The table lists density of states near the Fermi level and volume per atom for 13 crystals that contain nitrogen. All values were calculated at the vdW-DF-cx level with SIESTA 5.4.2.

| crystal | DOS within 0.2 eV of the Fermi level (states/eV per atom) | volume per atom (Å³) |
|---|---|---|
| CoN2 (CdI2 type) | 0.8 | 8.3 |
| WN (wurtzite) | 0.7 | 11.7 |
| TaNbN2 (P4/mmm) | 0.5 | 10.7 |
| RbMnCuN2 (P-4m2) | 0.5 | 16.0 |
| AlPN2 (P-6m2) | 0.4 | 12.5 |
| HfTiN2 (C2/m) | 0.3 | 10.6 |
| AlGaSbN (P3m1) | 0.3 | 18.6 |
| Ga4SbN3 (P-43m) | 0.2 | 15.5 |
| AlInSbN (R3m) | 0.2 | 22.0 |
| WN (C2/m) | 0.2 | 10.9 |
| NbN (NiAs type) | 0.2 | 10.6 |
| NbN (WC type) | 0.1 | 10.8 |
| B2SbN3 (Fmm2) | 0.1 | 11.2 |

AlInSbN has the largest volume per atom here (22.0 Å³). CoN2 has the smallest (8.3 Å³). Sorting by density of states near the Fermi level does not bring any clear order into the volume per atom.